Here we look at 13 point defects in crystals that contain germanium. Their distance to the site's neighbours and change in volume per atom, given in the table, come from calculations with GFN1-xTB carried out in tblite.

| crystal | crystal structure | defect | mean distance to neighbours (Å) | change in volume (%) |
|---|---|---|---|---|
| SiGeSn2 | Pmm2 | 25% As, +0.5% biaxial strain in the (001) plane | 2.564 | -4.0 |
| Ge5Sn | Imm2 | 10% As, +1.6% biaxial strain in the (100) plane | 2.573 | -3.7 |
| SiGe15 | Pm | 6.67% P | 2.494 | -1.2 |
| Ge7Sn | P3m1 | In-doped, cell of 32 atoms | 2.669 | -1.1 |
| SiGe | P3m1 | As-doped, cell of 54 atoms | 2.527 | -0.4 |
| SiGe11 | Cm | As-doped, cell of 24 atoms | 2.569 | -0.3 |
| Si3Ge2Sn | P3m1 | 25% As | 2.501 | -0.3 |
| Si3Ge11 | R3m | P-doped, cell of 42 atoms | 2.512 | 0.0 |
| Ge | diamond | 1.85% As | 2.577 | 0.2 |
| SiGe5 | R3 | In-doped, cell of 24 atoms | 2.703 | 0.5 |
| Si7Ge5 | Cm | Al-doped, cell of 24 atoms | 2.469 | 1.0 |
| Si3Ge4Sn | Amm2 | 25% Sb, +2.4% biaxial strain in the (001) plane | 2.696 | 1.7 |
| Si3Ge | R3m | 8.33% Ga, +1% biaxial strain in the (0001) plane | 2.472 | 1.7 |

Compare SiGeSn2 with 25% As and As-doped SiGe11. Their distance to the site's neighbours is almost equal (2.564 Å and 2.569 Å), while the change in volume per atom is -4.0 % for the first and -0.3 % for the second. In this set of crystals, knowing the distance to the site's neighbours tells us little about the change in volume per atom. For the 5 crystals that contain tin, the change in volume per atom averages -1.5 %, whereas the remaining crystals have a mean of 0.2 %.